Minimum direct gaps across crystals of space group P-42m

For 15 crystals of space group P-42m, the minimum direct gaps given here were computed with PBEsol, using GPAW. No calculation lies behind the mean atomic mass, which is determined by the composition given in the formula.

| crystal | mean atomic mass (u) | minimum direct gap (eV) |
|---|---|---|
| B4As2PN | 30 | 0.484 |
| Si14GeSn | 37 | 0.208 |
| Al2GaInN4 | 37 | 1.838 |
| AlGa6InN8 | 42 | 1.445 |
| Al2GaInP4 | 45 | 1.524 |
| ZnGa2S4 | 48 | 1.967 |
| Zr3HfO8 | 48 | 4.231 |
| Cu8SO3 | 49 | 0.680 |
| Mg4Te2SeS | 58 | 1.760 |
| ZrHf3O8 | 63 | 4.466 |
| ZrHf3S8 | 74 | 0.771 |
| Ga5CuSe8 | 75 | 0.512 |
| Zr2HfTiSe8 | 87 | 0.254 |
| Mg2ZnCdTe4 | 92 | 1.486 |
| Ag2HgI4 | 132 | 1.022 |

The largest minimum direct gap in the set belongs to ZrHf3O8 (4.466 eV), and the smallest belongs to Si14GeSn (0.208 eV). Whatever the mean atomic mass, the minimum direct gap varies without any evident dependence on it in this set. The 3 crystals that contain oxygen have a mean minimum direct gap of 3.126 eV, while the remaining ones average 1.106 eV.